The table lists ionisation energy, band gap and electron affinity for 8 films with (11-20) faces, calculated with HSE06+D3(BJ) in VASP 6.6.1. The underlying structures come from a prior relaxation with PBEsol.

| crystal | crystal structure | film | ionisation energy (eV) | band gap (eV) | electron affinity (eV) |
|---|---|---|---|---|---|
| MgO(11-20) | wurtzite | 6.6 Å | 6.770 | 4.559 | 2.21 |
| Cd2HgSeS2(11-20) | P3m1 | 6.3 Å | 6.241 | 2.271 | 3.97 |
| AlGaPN(11-20) | P3m1 | 5.2 Å | 5.938 | 1.974 | 3.96 |
| LiInTe2(11-20) | P3m1 | 9.0 Å | 6.058 | 1.868 | 4.19 |
| SrCaO2(11-20) | P-6m2 | 6.8 Å | 2.955 | 1.812 | 1.14 |
| CdHgTeSe(11-20) | R3m | 6.7 Å | 5.729 | 1.688 | 4.04 |
| GaInSb2(11-20) | R3m | 4.5 Å | 5.200 | 1.673 | 3.53 |
| GaInSbP(11-20) | R3m | 6.4 Å | 5.253 | 0.820 | 4.43 |

In most cases, the band gap increases as the ionisation energy does. An exception: the ionisation energy of GaInSbP(11-20) is higher than that of SrCaO2(11-20) (5.253 eV against 2.955 eV), whereas its band gap is smaller (0.820 eV against 1.812 eV). The largest band gap is found for MgO(11-20) and the smallest band gap for GaInSbP(11-20), at 4.559 eV and 0.820 eV.